Here, 8 crystals of four elements are listed with their effective hole mass and effective electron mass. Each value was computed with PBEsol in Quantum ESPRESSO 7.5. The atomic positions and cells were relaxed with PBE beforehand.

```
crystal	structure	hole mass (mₑ)	electron mass (mₑ)
Zn2CdTeS2	Imm2	0.5	0.09
BaLaGaO4	I4mm	1.6	0.62
MgZn2TeS2	Imm2	0.6	0.15
YAl2InN4	P3m1	0.6	0.21
Zr2HfSiO8	I-4	2.2	2.85
SrLa4PbO8	Amm2	2.8	1.21
Ba2ZrTiO6	P4/mmm	1.3	0.62
BaHgPbSe3	P-6	0.9	0.63
```

Zr2HfSiO8 has an effective electron mass of 2.85 mₑ. This is the largest effective electron mass in the table. Zn2CdTeS2 has the smallest effective electron mass, at 0.09 mₑ. The columns for effective electron mass and effective hole mass show a trend. The effective hole mass mostly increases as the effective electron mass increases.

One exception can be seen when BaHgPbSe3 is compared with BaLaGaO4. BaHgPbSe3 has the larger effective electron mass, 0.63 mₑ against 0.62 mₑ. But its effective hole mass is smaller, 0.9 mₑ against 1.6 mₑ. The 4 crystals that contain oxygen have a mean effective electron mass of 1.32 mₑ. The other crystals have a mean effective electron mass of 0.27 mₑ. These results do not prove that the crystals can be made. Some of the crystals exist only on paper.